# Point defects in crystals that contain yttrium: maximum shift of a host atom, outward shift of the neighbours and maximum gap near the Fermi level

Calculated values, PBE in VASP: maximum shift of a host atom, outward shift of the neighbours and maximum gap near the Fermi level for 12 point defects in crystals that contain yttrium, one row per crystal.

```json
[
  {"crystal": "YZnAsO", "crystal structure": "P4/nmm", "defect": "O vacancy, cell of 31 atoms", "max. shift of a host atom (Å)": 0.052, "mean outward shift of neighbours (Å)": 0.044, "max. gap near the Fermi level (eV)": 0.4},
  {"crystal": "LuYO3", "crystal structure": "R32", "defect": "O vacancy (site 2 of 2), cell of 29 atoms", "max. shift of a host atom (Å)": 0.073, "mean outward shift of neighbours (Å)": 0.045, "max. gap near the Fermi level (eV)": 2.5},
  {"crystal": "Y2TaNbO8", "crystal structure": "C2", "defect": "O vacancy (site 2 of 4), cell of 23 atoms", "max. shift of a host atom (Å)": 0.094, "mean outward shift of neighbours (Å)": 0.009, "max. gap near the Fermi level (eV)": 2.5},
  {"crystal": "YSc2GaN4", "crystal structure": "R3m", "defect": "Y-on-Ga antisite, cell of 32 atoms", "max. shift of a host atom (Å)": 0.111, "mean outward shift of neighbours (Å)": 0.091, "max. gap near the Fermi level (eV)": 0.3},
  {"crystal": "LaYNb2O8", "crystal structure": "C2", "defect": "O vacancy (site 1 of 4), cell of 23 atoms", "max. shift of a host atom (Å)": 0.148, "mean outward shift of neighbours (Å)": -0.003, "max. gap near the Fermi level (eV)": 2.5},
  {"crystal": "LaY2ScO6", "crystal structure": "R3", "defect": "Y-on-La antisite, cell of 40 atoms", "max. shift of a host atom (Å)": 0.158, "mean outward shift of neighbours (Å)": -0.097, "max. gap near the Fermi level (eV)": 4.3},
  {"crystal": "YAuO2", "crystal structure": "P6_3/mmc", "defect": "Y-on-Au antisite, −1.5% biaxial strain in the (0001) plane, cell of 32 atoms", "max. shift of a host atom (Å)": 0.170, "mean outward shift of neighbours (Å)": 0.087, "max. gap near the Fermi level (eV)": 1.6},
  {"crystal": "LaYO3", "crystal structure": "Cm", "defect": "O vacancy (site 1 of 9), cell of 29 atoms", "max. shift of a host atom (Å)": 0.206, "mean outward shift of neighbours (Å)": 0.119, "max. gap near the Fermi level (eV)": 2.8},
  {"crystal": "LaYAlGaO6", "crystal structure": "R3", "defect": "Y vacancy, cell of 39 atoms", "max. shift of a host atom (Å)": 0.289, "mean outward shift of neighbours (Å)": 0.258, "max. gap near the Fermi level (eV)": 4.4},
  {"crystal": "LaYAl2O6", "crystal structure": "R32", "defect": "Y-on-Al antisite, cell of 40 atoms", "max. shift of a host atom (Å)": 0.316, "mean outward shift of neighbours (Å)": 0.202, "max. gap near the Fermi level (eV)": 4.6},
  {"crystal": "YAl3O6", "crystal structure": "C2/m", "defect": "O vacancy (next to 4 Al), cell of 29 atoms", "max. shift of a host atom (Å)": 0.400, "mean outward shift of neighbours (Å)": -0.007, "max. gap near the Fermi level (eV)": 3.1},
  {"crystal": "LiYO2", "crystal structure": "P2_1/c", "defect": "Li-on-Y antisite, cell of 32 atoms", "max. shift of a host atom (Å)": 0.492, "mean outward shift of neighbours (Å)": 0.119, "max. gap near the Fermi level (eV)": 4.2}
]
```

I get the smallest maximum gap near the Fermi level for the Y-on-Ga antisite in YSc2GaN4 (0.3 eV) and the largest maximum gap near the Fermi level for the Y-on-Al antisite in LaYAl2O6 (4.6 eV). I see a tendency for the maximum gap near the Fermi level to be larger where the maximum shift of a host atom is larger.

I note the Y-on-Ga antisite in YSc2GaN4 as an exception. Against the O vacancy in LuYO3, it has the larger maximum shift of a host atom (0.111 Å against 0.073 Å), while its maximum gap near the Fermi level is smaller (0.3 eV against 2.5 eV). The same kind of break shows up for the Y-on-Au antisite in YAuO2 and the O vacancy in Y2TaNbO8. With 0.170 Å, the Y-on-Au antisite in YAuO2 has a larger maximum shift of a host atom than the O vacancy in Y2TaNbO8 with 0.094 Å, but the Y-on-Au antisite in YAuO2 ends up with the smaller maximum gap near the Fermi level, 1.6 eV versus 2.5 eV. Averaged over the 3 crystals that contain aluminium, the maximum gap near the Fermi level is 4.0 eV. For the rest it is 2.3 eV.